# Calculated surface energy and mean nearest-neighbour distance of films that contain indium

All of the numbers in the following table come from calculations with PET-MAD-S 1.6, run in UPET 0.3.1. They give the surface energy and mean nearest-neighbour distance of 10 films that contain indium.

```
crystal           crystal structure    film  surface energy (J/m²)  mean nearest-neighbour distance (Å)
InSb(10-10)                wurtzite   8.0 Å                  0.394                                2.791
In2SbP(11-20)                   R3m   4.4 Å                  0.428                                2.577
InAlSb2(11-20)                  R3m  11.4 Å                  0.529                                2.694
GaIn2SbP2(11-20)               P3m1   6.4 Å                  0.545                                2.508
Ga2InP3(110)                 Cmc2_1   3.9 Å                  0.595                                2.323
In2CuPS2(100)                 I-4m2   6.0 Å                  0.716                                2.386
InCuF4(100)                    C2/m   6.9 Å                  0.953                                2.006
GaInO3(001)                    C2/m  11.8 Å                  1.576                                1.888
TiNbInC(11-20)                P-6m2   7.9 Å                  2.346                                2.303
Sc3AlIn2N6(100)                C2/m   4.8 Å                  2.357                                2.112
```

Reading down the column, we find that the surface energy is highest for Sc3AlIn2N6(100), at 2.357 J/m², and lowest for InSb(10-10), at 0.394 J/m². The mean nearest-neighbour distance and the surface energy generally move in opposite directions here: where the mean nearest-neighbour distance is larger, the surface energy is usually lower. Not every pair follows the trend, however. TiNbInC(11-20) has a larger mean nearest-neighbour distance than InCuF4(100), with 2.303 Å compared with 2.006 Å, but its surface energy of 2.346 J/m² is higher than the 0.953 J/m² of InCuF4(100). Ga2InP3(110) and TiNbInC(11-20) are close in mean nearest-neighbour distance, at 2.323 Å and 2.303 Å, but they differ clearly in surface energy, which is 0.595 J/m² for Ga2InP3(110) and 2.346 J/m² for TiNbInC(11-20).